# Electron affinity, band gap and ionisation energy of single layers that contain sulfur

Each row of the table is one of 9 single layers that contain sulfur, and the columns give the electron affinity, band gap and ionisation energy. These values were obtained by calculation with LDA in GPAW. The geometry of each crystal comes from an earlier relaxation with r2SCAN+D3(BJ), a separate method.

| crystal | electron affinity (eV) | band gap (eV) | ionisation energy (eV) |
|---|---|---|---|
| SiS | 4.94 | 0.166 | 5.11 |
| HfSnS4 | 6.51 | 0.212 | 6.73 |
| ZrSn3S8 | 6.16 | 0.618 | 6.78 |
| ZrHf2Se4S2 | 5.31 | 0.658 | 5.96 |
| SrBiS2F | 4.68 | 0.739 | 5.42 |
| ZrHf2Se2S4 | 5.37 | 0.798 | 6.17 |
| Bi2S3 | 5.61 | 0.956 | 6.57 |
| ZrHfS4 | 5.55 | 1.002 | 6.56 |
| W2MoS6 | 4.37 | 1.689 | 6.06 |

In this table, ionisation energy and electron affinity tend to move in the same direction, with a higher ionisation energy in most cases pairing with a larger electron affinity. Not every pair follows this rule. W2MoS6 has a higher ionisation energy than SiS (6.06 eV against 5.11 eV), yet its electron affinity is smaller: 4.37 eV against 4.94 eV. Start by finding the ends of the range. ZrSn3S8 has the highest ionisation energy in the table, 6.78 eV, and SiS has the lowest ionisation energy, 5.11 eV.